Here are 11 point defects in crystals that contain aluminium with their maximum gap near the Fermi level and maximum atomic spin moment. The values come from PBE calculations run in CP2K.

| crystal | crystal structure | defect | max. gap near the Fermi level (eV) | max. spin moment of an atom (μB) |
|---|---|---|---|---|
| AlGaInN3 | Cm | In vacancy (site 1 of 2), cell of 23 atoms | 0.25 | 0.8 |
| InAlN2 | R3m | Al vacancy, cell of 27 atoms | 0.52 | 0.7 |
| AlFeBi2O6 | R3 | F interstitial, cell of 31 atoms | 0.73 | 4.1 |
| Al2Ga3InN6 | Cm | Al vacancy (site 1 of 2), cell of 35 atoms | 0.87 | 0.7 |
| YScAl4N6 | Cm | 16.7% C | 1.23 | 0.7 |
| Al2S3 | P6_1 | As-doped, cell of 30 atoms | 1.33 | 0.7 |
| AlGaIn2O6 | R3 | In vacancy (site 2 of 2), cell of 39 atoms | 1.80 | 0.5 |
| AlInO3 | R3c | Al vacancy, cell of 39 atoms | 2.16 | 0.4 |
| YAlO3 | R3 | 8.33% P | 2.42 | 0.8 |
| ScAlGa2O6 | R3 | Hg-doped, cell of 40 atoms | 2.46 | 0.1 |
| Al2GaInO6 | R3 | Zn-doped, cell of 40 atoms | 2.69 | 0.1 |

The largest maximum gap near the Fermi level belongs to Zn-doped Al2GaInO6 (2.69 eV), the smallest to the In vacancy in AlGaInN3 (0.25 eV). There is a rough inverse trend. A larger maximum gap near the Fermi level usually comes with a smaller maximum atomic spin moment. This does not hold for YAlO3 with 8.33% P and the Al vacancy in InAlN2, though: the maximum gap near the Fermi level of YAlO3 with 8.33% P is larger (2.42 eV compared with 0.52 eV), yet its maximum atomic spin moment is larger than that of the Al vacancy in InAlN2 (0.8 μB compared with 0.7 μB).